We calculated the mean nearest-neighbour distance, formation energy and density of 9 crystals of space group R3m with PET-MAD-S 1.6. The calculations used UPET 0.3.1. The table gives the results. The mean atomic mass is not a calculated result. It follows from the formula.

| crystal | mean nearest-neighbour distance (Å) | formation energy (eV/atom) | density (g/cm³) | mean atomic mass (u) |
|---|---|---|---|---|
| VSiC2 | 1.905 | -0.0846 | 3.9 | 26 |
| HfNb2VC4 | 2.203 | -0.7642 | 8.8 | 58 |
| Ga4AsP2N | 2.223 | -0.3218 | 4.8 | 54 |
| InBAs2 | 2.225 | 0.1351 | 5.6 | 69 |
| Zn3Hg2SeS4 | 2.407 | -0.6444 | 5.9 | 80 |
| Cd3Hg2SeS4 | 2.566 | -0.5830 | 6.0 | 95 |
| SiGeSn3 | 2.607 | 0.0880 | 5.1 | 91 |
| Cd5Te2SeS2 | 2.628 | -0.6761 | 5.4 | 96 |
| Cd2SnPb2Se5 | 2.934 | -0.6159 | 7.3 | 115 |

Crystals with a larger mean nearest-neighbour distance tend to have a higher mean atomic mass. Compare Ga4AsP2N with HfNb2VC4. The mean nearest-neighbour distance of Ga4AsP2N is larger, at 2.223 Å against 2.203 Å. But its mean atomic mass is lower, at 54 u against 58 u. For mean nearest-neighbour distance, Cd2SnPb2Se5 stands at the top with 2.934 Å. VSiC2 stands at the bottom with 1.905 Å.